Here we collect density of states near the Fermi level and surface energy of 11 films with (11-20) faces, each value calculated with PBE using CP2K.

```
crystal         crystal structure   film  DOS within 0.2 eV of the Fermi level (states/eV per atom)  surface energy (J/m²)
WMoN2(11-20)                 P3m1  7.4 Å                                                       0.47                    1.3
Si3Ge2C(11-20)               P3m1  7.3 Å                                                       0.21                    0.6
InAg2(11-20)                 R-3m  7.8 Å                                                       0.33                    0.5
TaCu(11-20)               WC type  7.0 Å                                                       1.03                    2.1
Re(11-20)                     hcp  8.3 Å                                                       0.78                    3.2
IrRu(11-20)               WC type  9.5 Å                                                       1.46                    3.4
TaSiC2(11-20)                P3m1  9.7 Å                                                       0.31                    1.9
NbMoN2(11-20)            P6_3/mmc  7.3 Å                                                       0.63                    2.6
ZrTaCN(11-20)                 R3m  6.4 Å                                                       0.43                    2.9
WSiN2(11-20)                 P3m1  8.7 Å                                                       0.10                    1.8
Nb3VN4(11-20)               P-6m2  7.3 Å                                                       0.61                    2.7
```

For the density of states near the Fermi level, IrRu(11-20) leads the table with 1.46 states/eV per atom, and WSiN2(11-20) comes last with 0.10 states/eV per atom. The density of states near the Fermi level and the surface energy tend to rise together here: a higher density of states near the Fermi level usually comes with a higher surface energy.

Compare InAg2(11-20) with WSiN2(11-20): the density of states near the Fermi level of InAg2(11-20) is higher (0.33 states/eV per atom against 0.10 states/eV per atom), and still its surface energy is lower, at 0.5 J/m² against 1.8 J/m². One more counterexample comes from TaCu(11-20) and ZrTaCN(11-20). For density of states near the Fermi level, we get 1.03 states/eV per atom for TaCu(11-20) and 0.43 states/eV per atom for ZrTaCN(11-20). For surface energy, we get 2.1 J/m² for TaCu(11-20) and 2.9 J/m² for ZrTaCN(11-20). So TaCu(11-20) has the higher density of states near the Fermi level but the lower surface energy. We split the table: 3 crystals contain silicon and average 0.21 states/eV per atom for the density of states near the Fermi level, the remaining ones 0.72 states/eV per atom.